For 12 films with (001) faces the calculated mean nearest-neighbour distance, band gap and ionisation energy are given below. The calculations used PBEsol and were run in GPAW.

| crystal | crystal structure | film | mean nearest-neighbour distance (Å) | band gap (eV) | ionisation energy (eV) |
|---|---|---|---|---|---|
| KNaTe(001) | Pnma | 18.5 Å | 3.18 | 1.9 | 3.58 |
| Na2S(001) | Pnma | 8.3 Å | 2.68 | 1.9 | 3.79 |
| Mg3Zn2O5(001) | Immm | 7.5 Å | 2.05 | 0.9 | 4.11 |
| SnTe(001) | rock salt | 9.4 Å | 3.04 | 0.2 | 4.12 |
| Mg2ZnO3(001) | I4/mmm | 12.7 Å | 2.10 | 2.2 | 4.52 |
| Na4ZnCdS4(001) | I222 | 16.3 Å | 2.54 | 2.1 | 4.85 |
| InI(001) | Cmcm | 9.4 Å | 3.16 | 1.6 | 5.15 |
| LiAgCl2(001) | – | 11 Å, Li at the surface | 2.54 | 1.9 | 5.21 |
| SnF2(001) | P2_12_12_1 | 12.3 Å | 2.07 | 3.4 | 5.70 |
| LiCl(001) | rock salt | 12.8 Å | 2.50 | 5.9 | 7.04 |
| CaSO4(001) | Cmcm | 7.0 Å | 1.62 | 5.5 | 7.20 |
| SiGeO4(001) | P-42_1m | 5.6 Å | 1.70 | 2.8 | 8.06 |

The ionisation energy is highest for SiGeO4(001), with 8.06 eV, and lowest for KNaTe(001), with 3.58 eV. On the whole, the band gap rises with the ionisation energy: where the ionisation energy is higher, the band gap is mostly larger too. For SnTe(001) and KNaTe(001) the order is different: SnTe(001) has the higher ionisation energy (4.12 eV versus 3.58 eV), while its band gap (0.2 eV) is smaller than that of KNaTe(001) (1.9 eV). Among the 3 crystals that contain sodium, the mean ionisation energy is 4.07 eV, compared with 5.68 eV for the remaining ones.